### Band gaps computed for a set of crystals of four elements

The table lists 8 crystals of four elements with their band gaps. We calculated these values with HSE06@PBE, using GPAW 26.7.0. Structural relaxation preceded these calculations and used PBEsol. Unlike the other columns, the mean atomic mass comes from the formula.

```
crystal             mean atomic mass (u)  band gap (eV)
Y2AsPS8 (I-4m2)                    45.02            1.2
AlIn2AsP2 (Imm2)                   65.58            1.8
Al4SiSnO10 (Amm2)                  25.92            5.5
Sr2HfSnO6 (P4/mmm)                 56.84            4.4
CdSbS2Br (C2/m)                    75.64            2.3
Al2GaInN4 (Aem2)                   36.82            2.8
Ag2GePbS4 (I-4)                    77.98            1.7
Bi2Sb2Te5S (Cm)                   133.15            0.3
```

In most cases, the crystals with a larger band gap have a lower mean atomic mass. An exception appears for CdSbS2Br and Y2AsPS8. Their band gaps are 2.3 eV and 1.2 eV, so the band gap of CdSbS2Br is larger. Their mean atomic masses are 75.64 u and 45.02 u, so the mean atomic mass of CdSbS2Br is higher. The 4 crystals that contain sulfur have a mean band gap of 1.4 eV. The remaining crystals average 3.6 eV.